Maximum atomic spin moment and mean nearest-neighbour distance across sheets that contain manganese, computed values

The values in the table are computed ones: the maximum atomic spin moment and mean nearest-neighbour distance of 9 sheets that contain manganese, from PBEsol runs in Quantum ESPRESSO.

```
crystal	max. spin moment of an atom (μB)	mean nearest-neighbour distance (Å)
MnCdCl4	4.34	2.535
MnCl2	4.34	2.510
MnCoBr4	4.28	2.566
MnPSe3	3.98	2.301
MnPSeS2	3.97	2.171
Mn2P2Se5S	3.93	2.244
TiMnBr2O2	3.91	2.159
MnFeP2S6	3.89	2.133
Mn2TeSe	2.31	2.402
```

Most crystals with a larger mean nearest-neighbour distance also show a larger maximum atomic spin moment, but this holds as a tendency rather than a rule. The tendency does not hold for Mn2TeSe and MnPSeS2. The mean nearest-neighbour distance of Mn2TeSe is larger, 2.402 Å compared with 2.171 Å, but its maximum atomic spin moment, 2.31 μB, is smaller than that of MnPSeS2, 3.97 μB. Of the crystals in the table, 4 contain selenium. Their mean maximum atomic spin moment is 3.55 μB, while the others have a mean of 4.15 μB.